### Table of work function, mean nearest-neighbour distance, surface energy and density of states near the Fermi level for films with (100) faces

We calculate the work function, mean nearest-neighbour distance, surface energy and density of states near the Fermi level of 8 films with (100) faces with PBE, using VASP, and collect the results below.

```
crystal         crystal structure    film  work function (eV)  mean nearest-neighbour distance (Å)  surface energy (J/m²)  DOS within 0.2 eV of the Fermi level (states/eV per atom)
Al5As2N3(100)               I-4m2   5.3 Å               4.128                               2.0444                  1.033                                                       0.11
TiNiSi(100)                P4/nmm   3.6 Å               4.157                               2.3786                  2.285                                                       1.23
ZrTiCoSi2(100)              I-4m2   7.6 Å               4.079                               2.4667                  1.760                                                       0.74
NbSiAs(100)                P4/nmm   3.5 Å               4.275                               2.5208                  1.751                                                       0.84
TiNi4W(100)                  C2/m  15.7 Å               4.809                               2.5444                  2.470                                                       0.86
W3Mo2(100)                   C2/m   6.5 Å               4.368                               2.6187                  3.493                                                       1.02
TiAl2(100)                   Cmmm  11.8 Å               4.206                               2.7492                  1.740                                                       0.65
MgAgSb(100)                P4/nmm   8.9 Å               3.741                               2.8373                  0.421                                                       0.18
```

W3Mo2(100) tops the table in surface energy with 3.493 J/m². MgAgSb(100) sits at the bottom with 0.421 J/m². In general, where the density of states near the Fermi level is higher, the surface energy is higher too. One exception is TiNiSi(100) compared with TiNi4W(100). Its density of states near the Fermi level is higher (1.23 states/eV per atom against 0.86 states/eV per atom), while its surface energy is lower (2.285 J/m² against 2.470 J/m²).